**Table of change in volume per atom and distance to the site's neighbours for point defects in crystals that contain carbon**

Calculations with PBE in VASP gave the change in volume per atom and distance to the site's neighbours of 13 point defects in crystals that contain carbon. These values are collected in the table.

| crystal | crystal structure | defect | change in volume (%) | mean distance to neighbours (Å) |
|---|---|---|---|---|
| TaSiC2 | P6_3mc | Cr-doped, cell of 32 atoms | -1.482 | 2.0071 |
| Si3GePb3C5 | P3m1 | Sb-doped, cell of 36 atoms | -0.826 | 2.1355 |
| Si2GeC3 | P3m1 | P-doped, cell of 24 atoms | -0.636 | 1.9130 |
| NbWCN | P3m1 | 16.7% Ti | -0.605 | 2.2364 |
| TiTa3C4 | Pm-3m | Mn-doped, cell of 32 atoms | -0.387 | 2.1916 |
| Hf2CO | R-3m | 14.3% N | -0.249 | 2.3181 |
| HfTaNbC3 | P3m1 | Lu-doped, cell of 24 atoms | 0.960 | 2.3502 |
| Si5SnC6 | P3m1 | Ga-doped, cell of 36 atoms | 0.983 | 2.0522 |
| SiC | I-4m2 | Sb-doped, +0.5% biaxial strain in the (001) plane, cell of 32 atoms | 1.728 | 2.0924 |
| Zr5C2N3 | R-3m | 16.7% P | 2.830 | 2.4988 |
| Nb2WCN2 | P3m1 | Cl-doped, cell of 24 atoms | 3.115 | 2.3433 |
| TaNb6C7 | R-3m | 16.7% Bi | 6.656 | 2.5596 |
| Zr2Hf3C5 | R-3m | 20% P | 7.834 | 2.6448 |

The distance to the site's neighbours tends to follow the change in volume per atom. It is mostly larger where the change in volume per atom is larger. Ga-doped Si5SnC6 and NbWCN with 16.7% Ti break the tendency. With 0.983 %, the change in volume per atom of Ga-doped Si5SnC6 is larger than the -0.605 % of NbWCN with 16.7% Ti. Its distance to the site's neighbours, 2.0522 Å, is smaller than the 2.2364 Å of NbWCN with 16.7% Ti. Sb-doped SiC and Hf2CO with 14.3% N form another exception. Sb-doped SiC has the larger change in volume per atom, 1.728 % against -0.249 %. Its distance to the site's neighbours is nonetheless smaller, 2.0924 Å against 2.3181 Å. For Zr2Hf3C5 with 20% P, the distance to the site's neighbours is 2.6448 Å. No other crystal here reaches that. At the other end stands P-doped Si2GeC3, with 1.9130 Å.